**Crystals that contain potassium: maximum zone-centre phonon frequency without LO shift, minimum direct gap and volume per atom**

For 11 crystals that contain potassium, this entry gives maximum zone-centre phonon frequency without LO shift, minimum direct gap and volume per atom as obtained from PBEsol calculations in GPAW 26.7.0. Being fixed by the formula, the mean atomic mass is listed for reference and was not calculated.

```
crystal      structure  mean atomic mass (u)  max. phonon at Γ, no LO shift (cm⁻¹)  minimum direct gap (eV)  volume per atom (Å³)
KNa2As         Heusler                  40.0                                   161                      0.5                24.598
K5CuSe3          P-62m                  55.1                                   197                      0.7                34.584
K4CdAs2           R-3m                  59.8                                   259                      0.8                37.313
KCaBi           P4/nmm                  96.1                                   191                      1.1                39.684
K2Pt      antifluorite                  91.1                                   119                      1.5                34.627
KAgI2            P-3m1                 100.2                                   133                      2.3                33.714
CsKPtF6          F-43m                  53.5                                   571                      2.8                18.387
KBrO4           I4_1/a                  30.5                                   871                      3.1                16.605
K2MgH2F2        I4/mmm                  20.4                                  1060                      4.7                15.423
KNaF2             R-3m                  25.0                                   282                      6.1                15.348
CsKHfF6           P3m1                  51.6                                   585                      7.2                17.906
```

Between K2Pt, at 119 cm⁻¹, and K2MgH2F2, at 1060 cm⁻¹, lie all other maximum zone-centre phonon frequencies without LO shift of the table. Crystals with a higher maximum zone-centre phonon frequency without LO shift tend to have a lower mean atomic mass. K4CdAs2 runs against this tendency: its maximum zone-centre phonon frequency without LO shift of 259 cm⁻¹ is higher than that of KNa2As (161 cm⁻¹), yet its mean atomic mass, 59.8 u, is higher than the 40.0 u of KNa2As. Averaged over the 4 crystals that contain fluorine, the maximum zone-centre phonon frequency without LO shift is 624 cm⁻¹, against 276 cm⁻¹ for the rest.